**Crystals that contain nickel: calculated mean nearest-neighbour distance, density and formation energy**

For 14 crystals that contain nickel, mean nearest-neighbour distance, density and formation energy were computed using rSCAN in VASP, and the results are collected below. Mean atomic mass follows from the chemical formula alone and is given for comparison.

| crystal | structure | mean nearest-neighbour distance (Å) | density (g/cm³) | formation energy (eV/atom) | mean atomic mass (u) |
|---|---|---|---|---|---|
| NiGe2 | fluorite | 2.4589 | 7.398 | -0.1148 | 68.0 |
| NiSiGe | P4/nmm | 2.3776 | 6.247 | -0.2017 | 53.1 |
| CoNi2Sn | Heusler | 2.5500 | 9.595 | 0.0446 | 73.8 |
| InNi2Sn | Heusler | 2.7102 | 9.506 | -0.0518 | 87.7 |
| CoNiRu2 | P4/mmm | 2.5126 | 10.774 | 0.2531 | 79.9 |
| CrFeNiPt | Pmm2 | 2.5034 | 11.694 | -0.1647 | 90.4 |
| Al4NiOs3 | Im-3m | 2.5738 | 11.661 | -0.5435 | 92.2 |
| Al2CoNi | P4/mmm | 2.4572 | 6.175 | -0.6294 | 42.9 |
| NiS | NiAs type | 2.3591 | 5.757 | -0.3673 | 45.4 |
| Al4Ni3Os | Im-3m | 2.5142 | 8.046 | -0.6528 | 59.3 |
| Ni2PdSn | Heusler | 2.6121 | 10.364 | -0.2083 | 85.6 |
| NiIrSi2 | Pmm2 | 2.3519 | 10.158 | -0.4773 | 76.8 |
| Ni7Si4 | P-6m2 | 2.2913 | 7.056 | -0.4474 | 47.6 |
| NiCu3 | Cmmm | 2.5027 | 9.279 | 0.0189 | 62.3 |

In general, mean nearest-neighbour distance and mean atomic mass go up together here, with a few departures. Not every pair fits. Al4Ni3Os has 2.5142 Å for the mean nearest-neighbour distance and NiIrSi2 has 2.3519 Å, but the mean atomic mass of Al4Ni3Os (59.3 u) is lower than that of NiIrSi2 (76.8 u). At 2.7102 Å, the mean nearest-neighbour distance of InNi2Sn is the largest in the set, while Ni7Si4 sits at the bottom with 2.2913 Å. Similar mean nearest-neighbour distance, different mean atomic mass: CoNiRu2 has 2.5126 Å and 79.9 u, Al4Ni3Os has 2.5142 Å and 59.3 u.